# Computed minimum direct gap and effective hole mass of crystals that contain tin

Calculations with mBJ in VASP supply the minimum direct gap and effective hole mass of 8 crystals that contain tin, and the table collects the results. The structures used here were not relaxed with the same method but had been relaxed beforehand with PBEsol. The column for mean atomic mass stands apart from the rest, because it is determined by the formula rather than obtained from the calculations. Calculations like these leave open whether every crystal listed here can be made. Some of them exist only on paper.

| crystal | minimum direct gap (eV) | hole mass (mₑ) | mean atomic mass (u) |
|---|---|---|---|
| Tl2SnSe3 (P-1) | 1.11 | 0.40 | 127.40 |
| Hf2NiPtSn2 (R3m) | 1.23 | 0.48 | 141.36 |
| ZnSnSe2 (Pm) | 1.64 | 0.47 | 85.51 |
| Li2SnO2 (P-3m1) | 1.65 | 1.15 | 32.92 |
| MgCdSn2O4 (Pm) | 1.77 | 1.72 | 54.77 |
| Sn2Sb2O7 (P2_1/c) | 2.66 | 3.03 | 53.90 |
| TiGe2SnO6 (P4/mmm) | 2.86 | 1.47 | 40.78 |
| SnSiO4 (Pmn2_1) | 3.48 | 1.98 | 35.13 |

The two ends of the table in effective hole mass are Sn2Sb2O7, with 3.03 mₑ, and Tl2SnSe3, with 0.40 mₑ, the former having the largest effective hole mass and the latter the smallest effective hole mass. On the whole, the minimum direct gap and the effective hole mass rise together: where the minimum direct gap is larger, the effective hole mass is mostly larger too, with some exceptions. A counterexample is provided by ZnSnSe2, whose minimum direct gap of 1.64 eV is larger than the 1.23 eV of Hf2NiPtSn2, while its effective hole mass (0.47 mₑ) is nevertheless smaller than the 0.48 mₑ of Hf2NiPtSn2. Among the crystals in the table, 5 contain oxygen. Their mean effective hole mass is 1.87 mₑ, whereas the mean for the others is 0.45 mₑ.